For 8 crystals with the wurtzite structure, the table gives the lattice parameter c and volume per atom. These are calculated values, obtained with RPBE in VASP 6.6.1.

| crystal | c (Å) | volume per atom (Å³) |
|---|---|---|
| BeO | 4.44 | 7.193 |
| SiC | 5.10 | 10.637 |
| GaN | 5.28 | 12.031 |
| MgO | 5.18 | 12.499 |
| NbN | 6.03 | 13.411 |
| GaAs | 6.74 | 24.448 |
| GaSb | 7.30 | 31.026 |
| InSb | 7.79 | 37.877 |

Crystals with a larger volume per atom mostly have a larger lattice parameter c as well, though the trend is not strict. One exception is MgO, with a volume per atom of 12.499 Å³ and a lattice parameter c of 5.18 Å, compared with GaN, with a volume per atom of 12.031 Å³ and a lattice parameter c of 5.28 Å. Its volume per atom is larger, but its lattice parameter c is smaller. The volume per atom spans from 7.193 Å³ for BeO to 37.877 Å³ for InSb.